For 8 single layers, the ionisation energy, minimum direct gap and electron affinity were calculated at the optB86b-vdW level using VASP 6.6.1. The results are collected in the following table. All structures had been relaxed with r2SCAN+D3(BJ) before these calculations were made.

| crystal | ionisation energy (eV) | minimum direct gap (eV) | electron affinity (eV) |
|---|---|---|---|
| BiBrO | 7.40 | 2.9 | 4.945 |
| Cd2I3Cl | 6.43 | 2.2 | 4.231 |
| PtSn2S6 | 6.45 | 1.9 | 4.977 |
| GaTe | 5.44 | 1.9 | 3.921 |
| InSbS | 5.50 | 1.8 | 3.705 |
| BiSbTe3 | 5.28 | 1.0 | 4.517 |
| NbI2O | 5.40 | 0.9 | 4.502 |
| AsPTe3 | 4.65 | 0.7 | 4.237 |

As a rule, though not without exception, a crystal with a higher ionisation energy also has a larger minimum direct gap. An exception: PtSn2S6 has a higher ionisation energy than Cd2I3Cl (6.45 eV and 6.43 eV), but the minimum direct gap of PtSn2S6, 1.9 eV, is smaller than that of Cd2I3Cl, 2.2 eV. Of all entries, BiBrO has the highest ionisation energy (7.40 eV) and AsPTe3 the lowest (4.65 eV).